This table covers 6 films that contain zinc. For each, it gives the ionisation energy and band gap, calculated with RPBE in VASP. Before these calculations, all structures had been relaxed with PBEsol.

```
crystal         crystal structure    film  ionisation energy (eV)  band gap (eV)
ZnSiAs2(110)                I-42d   7.9 Å                   4.982            0.6
Zn2HgSe3(100)                Imm2   8.2 Å                   5.467            1.4
Mg3ZnO4(010)                 C2/m   4.5 Å                   4.073            0.7
ZnHgSeS(11-20)               P3m1  10.1 Å                   5.401            1.2
ZnCdF4(010)                  Cmmm  14.0 Å                   7.873            2.9
Zn2SeS(11-20)                 R3m   5.8 Å                   5.691            2.3
```

Crystals with a larger band gap tend to have a higher ionisation energy. Mg3ZnO4(010) and ZnSiAs2(110) go against this trend. The band gap of Mg3ZnO4(010) is larger (0.7 eV against 0.6 eV). Yet its ionisation energy is lower: 4.073 eV against 4.982 eV. The band gap ranges from 0.6 eV for ZnSiAs2(110) to 2.9 eV for ZnCdF4(010).